# Calculated minimum direct gaps of crystals that contain bismuth

We calculated the minimum direct gaps of 6 crystals that contain bismuth with WC, using GPAW. The results are given in the table. We took the structures from earlier relaxations with r2SCAN. The column for mean atomic mass is derived from the formula alone.

| crystal | mean atomic mass (u) | minimum direct gap (eV) |
|---|---|---|
| CaMg2Bi2 (P-3m1) | 101.33 | 0.57 |
| SrMg2Bi2 (P-3m1) | 110.84 | 0.53 |
| BaMg2Bi2 (P-3m1) | 120.78 | 0.51 |
| Rb3BiCl6 (Fm-3m) | 67.81 | 3.87 |
| LaBiO4 (C2/c) | 68.65 | 1.12 |
| TaBi2SbO8 (P2/c) | 70.72 | 2.71 |

There is a tendency for the minimum direct gap to decrease as the mean atomic mass increases. Compare TaBi2SbO8 and LaBiO4. The mean atomic mass is 70.72 u for TaBi2SbO8 and 68.65 u for LaBiO4. The minimum direct gap of TaBi2SbO8, 2.71 eV, is nevertheless larger than that of LaBiO4, 1.12 eV. Rb3BiCl6 and LaBiO4 are close in mean atomic mass (67.81 u, 68.65 u) but not in minimum direct gap (3.87 eV, 1.12 eV).